This data set contains 11 point defects in crystals that contain titanium. For each, the unnamed code with r2SCAN+rVV10 provides the calculated outward shift of the neighbours, defect formation energy and maximum shift of a host atom.

```
crystal,crystal structure,defect,mean outward shift of neighbours (Å),defect formation energy (eV),max. shift of a host atom (Å)
TiO2,Fd-3m,"O vacancy, cell of 23 atoms",-0.1,6.32,0.15
Ti3Co3SiGe2,P-6,"Co-on-Ge antisite (next to 3 Co and 6 Ti), cell of 27 atoms",-0.1,2.16,0.15
Ti2MoSi6,C222,"Mo vacancy, cell of 35 atoms",0.0,4.24,0.12
TiAl2NiCu4,Pmmm,"Ni-on-Al antisite (next to 2 Al, 8 Cu and 2 Ti), cell of 32 atoms",0.0,0.05,0.12
TiCoSb,half-Heusler,"Co vacancy, cell of 23 atoms",0.0,2.16,0.05
TiMoSe2S2,P3m1,"S-on-Se antisite (next to 3 Ti), cell of 24 atoms",0.0,-0.45,0.04
TiTaNb2C4,P2/m,"Ta-on-Nb antisite (site 2 of 2), cell of 32 atoms",0.0,-0.14,0.02
Zr2HfTiO8,I-42m,"Hf-on-Zr antisite, cell of 48 atoms",0.0,-0.11,0.01
ZrTiPb2O6,P4mm,"Pb vacancy, cell of 29 atoms",0.0,4.73,0.68
ZrTiN2,P4/mmm,"N vacancy (next to 2 Ti and 4 Zr), cell of 31 atoms",0.0,3.75,0.09
TiCrC2,R-3m,"Ti-on-Cr antisite, cell of 28 atoms",0.0,-2.19,0.04
```

In most cases, a crystal whose defect formation energy is higher also has a larger maximum shift of a host atom. The tendency does not hold for the Hf-on-Zr antisite in Zr2HfTiO8 and the Ti-on-Cr antisite in TiCrC2. Although the Hf-on-Zr antisite in Zr2HfTiO8 has a higher defect formation energy (-0.11 eV, against -2.19 eV for the Ti-on-Cr antisite in TiCrC2), its maximum shift of a host atom of 0.01 Å is smaller than the 0.04 Å of the Ti-on-Cr antisite in TiCrC2. The defect formation energy of the Mo vacancy in Ti2MoSi6 (4.24 eV) is higher than that of the Co-on-Ge antisite in Ti3Co3SiGe2 (2.16 eV), and still the maximum shift of a host atom of the Mo vacancy in Ti2MoSi6, 0.12 Å, is smaller than the 0.15 Å of the Co-on-Ge antisite in Ti3Co3SiGe2. This pair also runs against the tendency.

Neutral defects only: the energies count atoms as exchanged with the pure elements.